**A table of effective electron mass and density for crystals that contain selenium**

What follows is a table of 8 crystals that contain selenium with their effective electron mass and density, each value calculated with r2SCAN in VASP.

| crystal | electron mass (mₑ) | density (g/cm³) |
|---|---|---|
| Na2Se2S (Cmc2_1) | 0.40 | 3.282 |
| La2ScAlSe6 (Fm-3m) | 0.61 | 5.462 |
| Pt4Se3S (P-1) | 0.55 | 11.365 |
| MgSe (P6_3mc) | 0.22 | 3.274 |
| Rb2CdSeSO6 (R-3m) | 0.69 | 4.465 |
| Cd5Hg3Te6SeS (P1) | 0.04 | 6.380 |
| MgZnSeS (P3m1) | 0.21 | 3.672 |
| ZnCd5Se3S3 (P3m1) | 0.13 | 5.086 |

I looked for a link between the density and the effective electron mass, but within this table there is none that stands out. Pt4Se3S comes out with the highest density in the table (11.365 g/cm³), and MgSe with the lowest density (3.274 g/cm³).